We calculated the Fermi velocity and density of states near the Fermi level of 13 crystals of space group I4/mmm with WC. The calculations used Elk. The table gives the results. We used structures relaxed with PBEsol. The mean atomic mass is not a calculated result. It follows from the formula.

| crystal | mean atomic mass (u) | mean Fermi velocity (×10⁵ m/s) | DOS within 0.2 eV of the Fermi level (states/eV per atom) |
|---|---|---|---|
| ZrH2 | 31.08 | 4.5 | 0.19 |
| TaNi2 | 99.45 | 4.2 | 0.44 |
| SnH2 | 40.24 | 10.8 | 0.22 |
| HfH2 | 60.17 | 5.1 | 0.16 |
| Sn | 118.71 | 14.9 | 0.54 |
| Zr2Ag | 96.77 | 4.1 | 0.66 |
| ScAu2 | 146.30 | 5.8 | 0.35 |
| TaAs2 | 110.26 | 9.0 | 0.44 |
| TaMo2 | 124.28 | 8.0 | 0.42 |
| TaW2 | 182.88 | 8.1 | 0.38 |
| LuAu2 | 189.64 | 7.1 | 0.32 |
| YAu2 | 160.95 | 6.5 | 0.36 |
| CuRuW2 | 133.07 | 3.4 | 0.82 |

We find no clear link between mean atomic mass and density of states near the Fermi level in these crystals. The highest density of states near the Fermi level in the table belongs to CuRuW2 (0.82 states/eV per atom). The lowest density of states near the Fermi level belongs to HfH2 (0.16 states/eV per atom).